# Calculated work function and density of states near the Fermi level of films with (11-20) faces

The table below lists the work function and density of states near the Fermi level of 16 films with (11-20) faces, all calculated with PBEsol in SIESTA. The crystal structures had been relaxed beforehand with PBE.

```
crystal           crystal structure    film  work function (eV)  DOS within 0.2 eV of the Fermi level (states/eV per atom)
LaY(11-20)                      R3m   5.5 Å                 2.1                                                      2.011
TaNbC2(11-20)                 P-6m2   4.6 Å                 3.6                                                      0.596
HfTaNb2N4(11-20)               P3m1   4.5 Å                 3.6                                                      0.723
TaC(11-20)                  WC type   6.1 Å                 3.7                                                      0.450
Al3Cu(11-20)                   R-3m   7.1 Å                 4.0                                                      0.294
NbP(11-20)                  WC type   6.7 Å                 4.0                                                      0.649
TaVN2(11-20)                  P-6m2   7.2 Å                 4.0                                                      0.677
RuMo(11-20)                    R-3m   9.7 Å                 4.0                                                      1.096
CoCu(11-20)                 WC type   7.5 Å                 4.2                                                      1.138
Ru(11-20)                       hcp   8.2 Å                 4.2                                                      1.482
InCuAuSb(11-20)                P3m1   4.3 Å                 4.3                                                      0.685
NiPd(11-20)                    R-3m   6.7 Å                 4.4                                                      1.712
MoP(11-20)                  WC type  14.6 Å                 4.6                                                      0.717
Ni2PtSi6(11-20)               P-3m1   7.9 Å                 4.7                                                      0.259
CoNiAs2(11-20)                P-3m1   7.2 Å                 4.9                                                      0.645
TiMnSbAs(11-20)                P3m1   3.7 Å                 5.0                                                      0.470
```

Of the crystals in the table, LaY(11-20) has the highest density of states near the Fermi level, at 2.011 states/eV per atom, and Ni2PtSi6(11-20) the lowest, at 0.259 states/eV per atom. Knowing the work function of a crystal here tells us little about its density of states near the Fermi level, since the two do not appear to be related in any clear way.